The following table contains calculated values of bulk modulus and Young's modulus for 14 crystals that contain gallium. The calculations were carried out in UPET with PET-OMat-S+D3(BJ). The mean atomic mass is not calculated in the same way as the other columns. It is obtained from the formula alone.

```
crystal         structure  bulk modulus (GPa)  mean atomic mass (u)  Young's modulus (GPa)
Sc2Ga3InN6           P3m1               200.2                 41.50                 296.87
Al4Ga3InAs2P6          Pm                79.0                 47.98                 109.49
Al2GaSe2S              Cm                31.6                 52.28                  47.68
Al6GaAs7            I-4m2                72.2                 54.00                 100.74
AlGa4As3P2            R3m                73.1                 59.26                 106.60
GaAlAs2             P-4m2                70.0                 61.64                 100.56
AlGaIn3AsP4            Cm                69.2                 64.00                  90.27
Al3Ga5Se8            P3m1                29.5                 66.33                  44.62
GaIn3S4                Pm                32.4                 67.80                  45.60
Ga5As4P                Cm                68.3                 67.93                 100.23
AlGaTeSe             P3m1                27.6                 75.82                  41.81
Ga6In6TeSe5S6        P31m                28.6                 75.92                  38.85
Ga8Te4SeS3           P3m1                29.6                 77.71                  43.57
AlGaBiSb       I2_12_12_1                46.5                106.86                  65.95
```

The Young's modulus ranges from 38.85 GPa for Ga6In6TeSe5S6 to 296.87 GPa for Sc2Ga3InN6. As a rule, crystals with a higher Young's modulus are seen to have a higher bulk modulus as well, although there are exceptions. The trend does not hold everywhere. Compared with GaIn3S4, Al2GaSe2S has a higher Young's modulus (47.68 GPa against 45.60 GPa), but its bulk modulus is lower (31.6 GPa against 32.4 GPa). The 5 crystals that contain selenium have a mean Young's modulus of 43.31 GPa. For the others, a mean of 112.92 GPa is found.